Using VASP 6.6.1 at the rSCAN level, we computed the minimum direct gaps of 11 crystals of three elements. The table collects these results. The crystal structures had been relaxed with PBEsol before these calculations. Mind that the mean atomic mass was not calculated in the same sense as the other columns: it is fixed by the chemical formula.

```
crystal      structure  mean atomic mass (u)  minimum direct gap (eV)
Sc3C2F           P-3m1                  29.6                     0.65
Sc2InN3           Immm                  41.1                     2.06
K2SnCl6         P2_1/c                  45.5                     3.35
LuVO4           I4_1/a                  48.3                     2.84
ZrHfO4          I4_1/a                  55.6                     4.84
Mg2Pt3O8        P6_3mc                  58.6                     1.51
ZrHf2O6           C222                  60.5                     5.08
Cs2PtCl6         Fm-3m                  74.8                     2.26
ScNiSb    half-Heusler                  75.1                     1.34
GaAlSb2           P3m1                  85.1                     0.52
CsPbI3            Pnma                 144.2                     2.85
```

Of the crystals in the table, ZrHf2O6 has the largest minimum direct gap, 5.08 eV, and GaAlSb2 has the smallest, 0.52 eV. Sorting the crystals by mean atomic mass does not bring any order into the minimum direct gap. The 4 crystals that contain oxygen have a mean minimum direct gap of 3.57 eV, the others one of 1.86 eV.